The density of states near the Fermi level, mean nearest-neighbour distance and surface energy shown for these 6 films with (111) faces are calculated values, obtained with PBE in GPAW.

```
crystal     crystal structure    film  DOS within 0.2 eV of the Fermi level (states/eV per atom)  mean nearest-neighbour distance (Å)  surface energy (J/m²)
Fe(111)                   bcc   5.7 Å                                                      1.238                                2.404                    2.8
Zr(111)                   fcc   7.7 Å                                                      1.789                                3.102                    1.5
PdSe2(111)               Pa-3   7.2 Å                                                      0.676                                2.519                    0.6
Cu(111)                   fcc  10.5 Å                                                      0.323                                2.564                    1.3
Ti(111)                   fcc  19.0 Å                                                      1.828                                2.843                    1.8
Au(111)                   fcc   7.2 Å                                                      0.324                                2.952                    0.7
```

In this table, mean nearest-neighbour distance and density of states near the Fermi level show no clear relation. Fe(111) has the smallest mean nearest-neighbour distance in the set, 2.404 Å, while that of Zr(111) is the largest, at 3.102 Å.